### Table of density of states near the Fermi level, mean nearest-neighbour distance and formation energy for crystals that contain tantalum

For 10 crystals that contain tantalum, the density of states near the Fermi level, mean nearest-neighbour distance and formation energy were calculated with PBE, using Quantum ESPRESSO 7.5. The table collects the results. Mean atomic masses are given by the formula of each crystal and are not results of the calculations.

| crystal | structure | DOS within 0.2 eV of the Fermi level (states/eV per atom) | mean nearest-neighbour distance (Å) | formation energy (eV/atom) | mean atomic mass (u) |
|---|---|---|---|---|---|
| TaSiC2 | R-3m | 0.264 | 2.106 | 0.11 | 58 |
| TiTaSi3Ge | C2 | 0.271 | 2.570 | -0.45 | 64 |
| Sr2TaBiO6 | P4/mmm | 0.090 | 2.243 | -2.29 | 66 |
| TaNb2P2C | Cm | 0.618 | 2.352 | -0.61 | 73 |
| TaRuC2 | P4/mmm | 0.658 | 2.198 | 0.13 | 77 |
| Ta3Nb2C5 | I4/mmm | 0.339 | 2.233 | -0.64 | 79 |
| TaNbN | P3m1 | 0.400 | 2.172 | -0.83 | 96 |
| TaMoN | P3m1 | 0.644 | 2.145 | -0.46 | 97 |
| Ta4C3 | R3m | 0.243 | 2.200 | -0.62 | 109 |
| Ta4NiRu | I422 | 0.794 | 2.627 | -0.20 | 147 |

Ta4NiRu has the largest mean nearest-neighbour distance in the table, 2.627 Å, and TaSiC2 has the smallest, at 2.106 Å. For these crystals, the density of states near the Fermi level and the mean nearest-neighbour distance appear unrelated. A calculated result does not mean that the crystal can be made. Some of these crystals are so far only on paper.